# Values of mean nearest-neighbour distance, ionisation energy, band gap and surface energy for films with (001) faces that contain oxygen

The table below holds the mean nearest-neighbour distance, ionisation energy, band gap and surface energy of 18 films with (001) faces that contain oxygen. All values were calculated with r2SCAN in the unnamed code.

```
crystal	crystal structure	film	mean nearest-neighbour distance (Å)	ionisation energy (eV)	band gap (eV)	surface energy (J/m²)
TaGaO4(001)	P2/c	12.4 Å	1.9022	7.179	3.50	1.60
ZrTiO4(001)	P2/c	5.1 Å	1.8942	6.413	3.48	1.15
AgIO4(001)	I4_1/a	8.8 Å	1.9011	7.389	0.82	0.28
Nb2Cu3O8(001)	P-1	5.8 Å	1.8503	6.615	0.50	0.82
ScVO4(001)	I4_1/a	5.3 Å	1.7722	8.181	3.34	0.66
TiO2(001)	I4_1/amd	7.2 Å	1.9293	6.482	1.92	1.28
Ga2O3(001)	C2/m	5.6 Å	1.8255	7.059	2.05	0.93
CaSO4(001)	Cmcm	10.5 Å	1.6181	7.449	6.32	0.43
ZrSeO(001)	P2_13	8.7 Å	2.2111	4.859	1.85	1.22
HfTiO4(001)	P2/c	7.7 Å	1.9372	6.303	2.74	1.26
Mg4VO5(001)	I4/m	6.4 Å	2.0889	1.905	0.38	1.14
NbGaO4(001)	P2/c	12.4 Å	1.8950	7.135	3.11	1.44
HfO2(001)	P2_1/c	5.3 Å	1.9766	7.415	4.80	1.46
CO2(001)	P4_12_12	9.9 Å	1.3304	9.447	6.26	-0.51
WPbO4(001)	I4_1/a	6.0 Å	1.9033	7.549	4.01	0.32
NaIO4(001)	I4_1/a	5.7 Å	1.8811	8.642	3.14	0.25
AuO(001)	C2/c	5.1 Å	1.9597	6.317	0.30	1.14
ZrHfO4(001)	P-42_1m	6.4 Å	1.9533	6.569	4.55	1.68
```

No crystal in the table exceeds the ionisation energy of CO2(001) (9.447 eV), and none falls below that of Mg4VO5(001) (1.905 eV). Where the mean nearest-neighbour distance is larger, the ionisation energy is mostly lower. The tendency does not hold for HfO2(001) and ZrTiO4(001): the mean nearest-neighbour distance of HfO2(001) is larger (1.9766 Å against 1.8942 Å), but its ionisation energy, 7.415 eV, is higher than that of ZrTiO4(001), 6.413 eV.